For 10 crystals that contain oxygen, the band gaps were calculated at the PBE0@PBE level using GPAW. The results are collected in the following table. Before the calculations, each structure was relaxed using PBEsol. The mean atomic mass follows from the formula alone and is not computed.

\begin{tabular}{lrrr}
\hline
crystal & structure & band gap (eV) & mean atomic mass (u) \\
\hline
NbGaPb2O6 & P4/mmm & 3.352 & 67 \\
Sr2NbBiO6 & Pmm2 & 3.462 & 57 \\
SiO2 & fluorite & 4.370 & 20 \\
MgZnGeSnO6 & R3 & 4.911 & 38 \\
Li4SnO4 & P-1 & 4.917 & 23 \\
ZrSnPb2O6 & R3m & 5.097 & 72 \\
MgO & zinc blende & 5.929 & 20 \\
LaAlO3 & R-3c & 6.651 & 43 \\
SiGeO4 & P6\_3mc & 6.723 & 27 \\
ZrHfO4 & I-4m2 & 6.750 & 56 \\
\hline
\end{tabular}

No clear trend connects the band gap with the mean atomic mass for these crystals. The band gap hardly separates SiGeO4 (6.723 eV) from ZrHfO4 (6.750 eV). The mean atomic mass does: 27 u against 56 u. The largest band gap in the table belongs to ZrHfO4, with 6.750 eV. The smallest belongs to NbGaPb2O6, with 3.352 eV.